Computed band gap, density and effective hole mass for a set of crystals of space group P2_1/m

The table below lists the band gap, density and effective hole mass of 7 crystals of space group P2_1/m, as calculated with LDA in CP2K 2026.2.

| crystal | band gap (eV) | density (g/cm³) | hole mass (mₑ) |
|---|---|---|---|
| SiGe | 0.4 | 4.1 | 0.16 |
| In2SeS | 0.5 | 6.0 | 0.23 |
| ScSbTe2Se | 0.6 | 5.9 | 0.36 |
| Al2SeS | 1.4 | 3.1 | 0.45 |
| Ca3SO6 | 3.5 | 3.2 | 1.14 |
| Y2O3 | 2.6 | 5.8 | 1.16 |
| Ge2SiN4 | 3.5 | 4.8 | 1.22 |

- A broad positive relation between band gap and effective hole mass is observed: a larger band gap mostly goes with a larger effective hole mass.
- Compare Ca3SO6 and Y2O3: the band gap is larger for Ca3SO6 (3.5 eV against 2.6 eV), whereas the effective hole mass of Ca3SO6 is smaller (1.14 mₑ against 1.16 mₑ). This does not follow the tendency.
- The mean band gap is 0.8 eV among the 3 crystals that contain selenium and 2.5 eV among those that do not.

A tendency of LDA to give band gaps smaller than measured ones is to be expected.